For 8 crystals with the spinel structure, the lattice parameter a, bulk modulus and shear modulus were calculated with PET-OMAD-S using UPET 0.3.1, and the results are given below.

```
crystal,a (Å),bulk modulus (GPa),shear modulus (GPa)
Rb2MoO4,10.27,35,18.66
CaY2Se4,11.85,49,12.43
Y2MgSe4,11.54,53,18.70
Al2CdSe4,10.81,68,26.71
HgAl2Se4,10.84,69,30.21
ZnAl2Se4,10.55,72,36.55
CaCo2Se4,10.50,78,18.28
Zr2CuSe4,10.78,82,17.71
```

No clear relation between the lattice parameter a and the shear modulus is seen in this table. A similar lattice parameter a does not imply a similar shear modulus, as seen for HgAl2Se4 (10.84 Å, 30.21 GPa) and Zr2CuSe4 (10.78 Å, 17.71 GPa).